**Calculated electron affinity, ionisation energy and band gap of sheets that contain selenium**

Listed below are the calculated electron affinity, ionisation energy and band gap of 14 sheets that contain selenium. The calculations were done with r2SCAN+rVV10 in VASP 6.6.1. The geometries entering these calculations come from a prior relaxation with PBE+D3(BJ).

```
crystal                              form  electron affinity (eV)  ionisation energy (eV)  band gap (eV)
WSe2        turned 180°, Se over a hollow                     3.7                   5.204            1.5
BiSb3Te5Se                       2 layers                     4.4                   4.861            0.5
Pt2SnSe6                     single layer                     4.5                   5.744            1.2
PtSe2                parallel, Se over Se                     4.6                   5.601            1.0
As2Se3                           3 layers                     4.7                   5.192            0.5
Pt2Se3S                      single layer                     4.7                   5.024            0.4
Bi2Se3            turned 180°, Se over Se                     5.0                   5.958            1.0
Bi2Se2S              parallel, Se over Bi                     5.0                   5.883            0.9
ZrHfSe4                      single layer                     5.1                   5.840            0.7
Zr2HfSe6                     single layer                     5.1                   5.851            0.7
Hf2SeS3                          2 layers                     5.2                   6.241            1.1
SnSe2                            5 layers                     5.4                   6.142            0.8
HfTiSe2S2                    single layer                     5.5                   5.698            0.2
GeSn2Se6                     single layer                     5.5                   6.108            0.6
```

WSe2 and As2Se3 have nearly the same ionisation energy (5.204 eV and 5.192 eV), but their electron affinity differs clearly: 3.7 eV for WSe2 and 4.7 eV for As2Se3. In most cases, a higher ionisation energy goes together with a larger electron affinity.

Bi2Se3 is an exception to this trend: its ionisation energy is higher than that of HfTiSe2S2 (5.958 eV against 5.698 eV), yet its electron affinity is smaller (5.0 eV against 5.5 eV). The 4 crystals that contain hafnium have a mean electron affinity of 5.2 eV, compared with 4.8 eV for the remaining crystals.